Worked example: maximum shift of a host atom, outward shift of the neighbours and density of states near the Fermi level of palladium vacancies

Below are 9 palladium vacancies. For each one the maximum shift of a host atom, outward shift of the neighbours and density of states near the Fermi level were calculated with r2SCAN, using VASP 6.6.1.

```
crystal     crystal structure                                       defect  max. shift of a host atom (Å)  mean outward shift of neighbours (Å)  DOS within 0.4 eV of the Fermi level (states/eV per atom)
PdPtSi                  I-4m2                 Pd vacancy, cell of 23 atoms                          0.099                                 -0.10                                                      0.374
PdPb2                  I4/mcm                 Pd vacancy, cell of 23 atoms                          0.041                                  0.00                                                      0.452
PdPtSi2                P2_1/m                 Pd vacancy, cell of 31 atoms                          0.268                                 -0.10                                                      0.243
Ti2PdIrSi4                 Pm                 Pd vacancy, cell of 31 atoms                          0.492                                 -0.17                                                      0.443
PdSe                NiAs type                 Pd vacancy, cell of 35 atoms                          0.096                                 -0.03                                                      0.549
CaPd2As2               I4/mmm                 Pd vacancy, cell of 24 atoms                          0.125                                 -0.11                                                      0.409
PdF3                     R-3c                 Pd vacancy, cell of 31 atoms                          0.237                                  0.22                                                      0.743
TiPd5Si                P4/mmm  Pd vacancy (11-fold site), cell of 27 atoms                          0.084                                 -0.04                                                      0.538
LiPd2Sn               Heusler                 Pd vacancy, cell of 31 atoms                          0.140                                 -0.10                                                      0.360
```

Crystals with a higher density of states near the Fermi level mostly have a larger outward shift of the neighbours as well. The Pd vacancy in Ti2PdIrSi4 has a higher density of states near the Fermi level than the Pd vacancy in PdPtSi2 (0.443 states/eV per atom against 0.243 states/eV per atom). Yet its outward shift of the neighbours is smaller: -0.17 Å against -0.10 Å. Another exception is the Pd vacancy in CaPd2As2 compared with the Pd vacancy in LiPd2Sn. Its density of states near the Fermi level is higher: 0.409 states/eV per atom, while the Pd vacancy in LiPd2Sn has 0.360 states/eV per atom. Still, its outward shift of the neighbours of -0.11 Å is smaller than the -0.10 Å of the Pd vacancy in LiPd2Sn. The Pd vacancy in PdF3 has the highest density of states near the Fermi level in the table, 0.743 states/eV per atom. The lowest density of states near the Fermi level belongs to the Pd vacancy in PdPtSi2, with 0.243 states/eV per atom.